Calculated volume per atom and effective hole mass for crystals of space group R-3m

Below are volume per atom and effective hole mass for 13 crystals of space group R-3m. They come from calculations with PBEsol, carried out in VASP 6.6.1.

| crystal | volume per atom (Å³) | hole mass (mₑ) |
|---|---|---|
| GeC | 12.24 | 0.31 |
| Na4HgSb2 | 33.19 | 0.50 |
| NaYS2 | 22.06 | 0.54 |
| Ca2AsBr | 27.42 | 0.54 |
| Mg3ZnSe4 | 19.76 | 0.55 |
| Zr3Hf3N8 | 13.16 | 0.60 |
| Li4ZnP2 | 17.67 | 0.62 |
| BaHgSe2 | 43.36 | 0.69 |
| NaCu3O2 | 14.30 | 0.78 |
| CaCN2 | 14.31 | 0.82 |
| KNaI2 | 37.66 | 0.89 |
| SrZn3O4 | 11.25 | 0.98 |
| SrZr2Nb2Pb2O12 | 13.94 | 1.54 |

Volume per atom and effective hole mass do not appear to be connected in any clear way here. BaHgSe2 has the largest volume per atom here, at 43.36 Å³, and SrZn3O4 the smallest, at 11.25 Å³. For the 3 entries that contain oxygen, the mean volume per atom is 13.16 Å³. The remaining entries give 24.08 Å³.